The following 9 crystals that contain nitrogen were calculated with DD-r2SCANH. The program was the unnamed code. The table shows their minimum direct gaps. A prior relaxation with r2SCAN provided the crystal structures. Unlike the other columns, the mean atomic mass requires no calculation. The formula determines it.

| crystal | structure | minimum direct gap (eV) | mean atomic mass (u) |
|---|---|---|---|
| TiCdN2 | P3m1 | 1.5 | 47.07 |
| TiZnN2 | P3m1 | 2.2 | 35.32 |
| HfCdN2 | I4_1/amd | 2.8 | 79.73 |
| MgTiN2 | P3m1 | 2.9 | 25.05 |
| CaTiN2 | P3m1 | 3.1 | 28.99 |
| GaN | P4_2/mnm | 3.7 | 41.87 |
| AlGa4N5 | R3m | 3.9 | 37.59 |
| CuCSN | P6_3mc | 4.3 | 30.41 |
| GaN | rock salt | 4.4 | 41.87 |

For these crystals, the mean atomic mass and the minimum direct gap appear to be unrelated.